For 7 tungsten-doped crystals that contain carbon, the table gives density of states near the Fermi level and substitution energy. Everything in it was computed with r2SCAN in the unnamed code.

| crystal | crystal structure | defect | DOS within 0.4 eV of the Fermi level (states/eV per atom) | substitution energy (eV) |
|---|---|---|---|---|
| Ti3Al2Mo3C4 | P3m1 | W-doped, cell of 48 atoms | 0.395 | 0.224 |
| Ta2GaC | P6_3/mmc | W-doped, cell of 32 atoms | 0.346 | 1.296 |
| ZrNb3C4 | R-3m | W-doped, cell of 32 atoms | 0.343 | 2.545 |
| Ta2Nb3C5 | R-3m | W-doped, cell of 40 atoms | 0.337 | 1.865 |
| TiTaNb2C4 | P2/m | W-doped, cell of 32 atoms | 0.332 | 1.725 |
| TiTaC2 | R-3m | W-doped, cell of 32 atoms | 0.284 | 1.758 |
| TiC | rock salt | W-doped, cell of 32 atoms | 0.177 | 1.152 |

I don't see any clear relation between the substitution energy and the density of states near the Fermi level in this table. For the 3 crystals that contain niobium, the mean substitution energy is 2.045 eV. For all the others it is 1.107 eV. These are neutral defects, with energies given for atom exchange with the pure elements.